Calculations with PET-OMAD-S in UPET 0.3.1 supplied the formation energy, transverse speed of sound, lattice parameter a and elastic constant C12 of the 14 crystals of space group Pm-3m that contain carbon shown in the table.

```
crystal  formation energy (eV/atom)  transverse speed of sound (km/s)  a (Å)  C12 (GPa)
YRh3C                        -0.536                             2.864  4.119      145.7
NbV3C4                       -0.490                             5.152  4.221      149.2
Ta3AlC                       -0.285                             2.133  4.238      145.5
HfV3C4                       -0.519                             4.543  4.265      135.3
Ti4C3N                       -1.228                             5.696  4.268      121.6
ZrV3C4                       -0.476                             5.227  4.277      132.5
Sc3GaC                       -0.715                             4.408  4.432       34.6
HfTa3C4                      -0.792                             3.362  4.475      118.0
Sc3PbC                       -0.758                             3.499  4.505       36.2
Hf4CN3                       -1.756                             3.514  4.523      104.3
Zr4CN3                       -1.750                             4.418  4.580       95.3
Hf4C3N                       -1.308                             3.610  4.580       90.4
Zr4C3N                       -1.248                             4.716  4.637       86.5
Lu3InC                       -0.572                             2.525  4.722       36.5
```

On the whole, the lattice parameter a falls as the formation energy rises, though the trend admits exceptions. One departure from the trend concerns Lu3InC and Ti4C3N. The formation energy is -0.572 eV/atom for Lu3InC and -1.228 eV/atom for Ti4C3N, while the lattice parameter a is 4.722 Å and 4.268 Å respectively, so the lattice parameter a of Lu3InC is larger.